The following table covers 8 crystals of three elements. The density, effective electron mass and mean nearest-neighbour distance given there were calculated in the unnamed code with r2SCAN+rVV10+SOC.

```
crystal   structure  density (g/cm³)  electron mass (mₑ)  mean nearest-neighbour distance (Å)
CaSiF6        Fm-3m              2.5                 0.6                                1.756
ZnSnS2        P-6m2              3.8                 0.8                                2.412
RbAsF6          R-3              4.0                 0.9                                1.886
CsAsF6          R-3              4.2                 0.8                                1.906
ZnSnSe2       P-6m2              4.7                 0.6                                2.544
AlGa2N3        Imm2              5.3                 0.2                                1.904
PbSb2O6       P-31m              7.0                 0.4                                2.057
Hg3PbSe4      P-43m              7.5                 0.4                                2.699
```

The density and the effective electron mass tend to move in opposite directions: crystals with a higher density mostly show a smaller effective electron mass. An exception can be seen in RbAsF6, whose density (4.0 g/cm³) is higher than that of CaSiF6 (2.5 g/cm³), while its effective electron mass (0.9 mₑ) is larger than that of CaSiF6 (0.6 mₑ). The mean effective electron mass is 0.8 mₑ for the 3 crystals that contain fluorine, against 0.5 mₑ for the rest. Of the crystals in the table, RbAsF6 has the largest effective electron mass, at 0.9 mₑ, and AlGa2N3 has the smallest effective electron mass, at 0.2 mₑ.